Using VASP 6.6.1 with r2SCAN, we calculated the lattice parameter a and elastic constant C13 of 11 crystals with the hcp structure, and the results are collected in the table.

| crystal | a (Å) | C13 (GPa) |
|---|---|---|
| Sc | 3.33 | 29 |
| Hf | 3.19 | 68 |
| Cu | 2.53 | 100 |
| Ni | 2.44 | 119 |
| Co | 2.47 | 122 |
| Au | 2.89 | 124 |
| Fe | 2.43 | 165 |
| Rh | 2.71 | 195 |
| Re | 2.76 | 240 |
| Os | 2.74 | 245 |
| Ir | 2.73 | 255 |

Here, lattice parameter a and elastic constant C13 show no consistent connection. Sc has the largest lattice parameter a in the table, at 3.33 Å, and Fe the smallest, at 2.43 Å.